Calculations with PBEsol, performed in VASP 6.6.1, provide the minimum direct gap and maximum zone-centre phonon frequency without LO shift of the 12 crystals of three elements gathered in the following table.

| crystal | structure | minimum direct gap (eV) | max. phonon at Γ, no LO shift (cm⁻¹) |
|---|---|---|---|
| Ti2N2O | Cmc2_1 | 2.16 | 871 |
| YTaO4 | I-4m2 | 3.02 | 708 |
| ZrHfO4 | P4/mmm | 3.36 | 690 |
| ZnSnO3 | R32 | 1.20 | 642 |
| RbSbF6 | R-3 | 5.00 | 633 |
| Li2HfF6 | P-31m | 7.74 | 591 |
| BaPb3O4 | I4mm | 1.99 | 447 |
| Sr3SO2 | P-3m1 | 2.58 | 392 |
| Al3Ga2As5 | I-4m2 | 1.10 | 385 |
| AlGa4As5 | R3m | 0.60 | 370 |
| VCu3Te4 | P-43m | 0.89 | 288 |
| Cs5Sr2Sb3 | I4/mmm | 0.38 | 121 |

Crystals with a larger minimum direct gap tend to have a higher maximum zone-centre phonon frequency without LO shift as well. Among the departures from this tendency is Li2HfF6. Its minimum direct gap of 7.74 eV exceeds the 2.16 eV of Ti2N2O, whereas its maximum zone-centre phonon frequency without LO shift (591 cm⁻¹) is lower than the 871 cm⁻¹ found for Ti2N2O. At one end of the range stands Li2HfF6, with a minimum direct gap of 7.74 eV, and at the other Cs5Sr2Sb3, with 0.38 eV.